Elemental crystals: Fermi velocity, volume per atom and density of states near the Fermi level

In this experiment the Fermi velocity, volume per atom and density of states near the Fermi level of 12 elemental crystals were computed with rev-vdW-DF2, and VASP was used for all runs. The table collects the results.

```json
[
  {"crystal": "Ru (bcc)", "mean Fermi velocity (×10⁵ m/s)": 3.687, "volume per atom (Å³)": 13.9, "DOS within 0.2 eV of the Fermi level (states/eV per atom)": 1.96},
  {"crystal": "V (bcc)", "mean Fermi velocity (×10⁵ m/s)": 3.979, "volume per atom (Å³)": 13.2, "DOS within 0.2 eV of the Fermi level (states/eV per atom)": 1.77},
  {"crystal": "Rh (hcp)", "mean Fermi velocity (×10⁵ m/s)": 4.035, "volume per atom (Å³)": 13.8, "DOS within 0.2 eV of the Fermi level (states/eV per atom)": 1.67},
  {"crystal": "Mo (fcc)", "mean Fermi velocity (×10⁵ m/s)": 5.411, "volume per atom (Å³)": 15.8, "DOS within 0.2 eV of the Fermi level (states/eV per atom)": 1.28},
  {"crystal": "Ir (fcc)", "mean Fermi velocity (×10⁵ m/s)": 7.676, "volume per atom (Å³)": 14.4, "DOS within 0.2 eV of the Fermi level (states/eV per atom)": 0.95},
  {"crystal": "Rb (I4/mmm)", "mean Fermi velocity (×10⁵ m/s)": 7.236, "volume per atom (Å³)": 85.6, "DOS within 0.2 eV of the Fermi level (states/eV per atom)": 0.89},
  {"crystal": "Mo (bcc)", "mean Fermi velocity (×10⁵ m/s)": 7.945, "volume per atom (Å³)": 15.6, "DOS within 0.2 eV of the Fermi level (states/eV per atom)": 0.63},
  {"crystal": "Pb (hcp)", "mean Fermi velocity (×10⁵ m/s)": 10.128, "volume per atom (Å³)": 30.8, "DOS within 0.2 eV of the Fermi level (states/eV per atom)": 0.57},
  {"crystal": "Br (I4/mmm)", "mean Fermi velocity (×10⁵ m/s)": 12.224, "volume per atom (Å³)": 28.3, "DOS within 0.2 eV of the Fermi level (states/eV per atom)": 0.45},
  {"crystal": "Cl (I4/mmm)", "mean Fermi velocity (×10⁵ m/s)": 11.199, "volume per atom (Å³)": 22.5, "DOS within 0.2 eV of the Fermi level (states/eV per atom)": 0.45},
  {"crystal": "Ag (bcc)", "mean Fermi velocity (×10⁵ m/s)": 13.806, "volume per atom (Å³)": 17.3, "DOS within 0.2 eV of the Fermi level (states/eV per atom)": 0.28},
  {"crystal": "P (P-3m1)", "mean Fermi velocity (×10⁵ m/s)": 6.733, "volume per atom (Å³)": 19.1, "DOS within 0.2 eV of the Fermi level (states/eV per atom)": 0.19}
]
```

In the volume per atom column, the top value is found for Rb and the bottom value for V, 85.6 Å³ and 13.2 Å³ respectively. Crystals with a higher density of states near the Fermi level tend to have a smaller volume per atom. Compare Rb with Ag: although Rb has the higher density of states near the Fermi level, 0.89 states/eV per atom as opposed to 0.28 states/eV per atom, its volume per atom (85.6 Å³) is larger than that of Ag (17.3 Å³).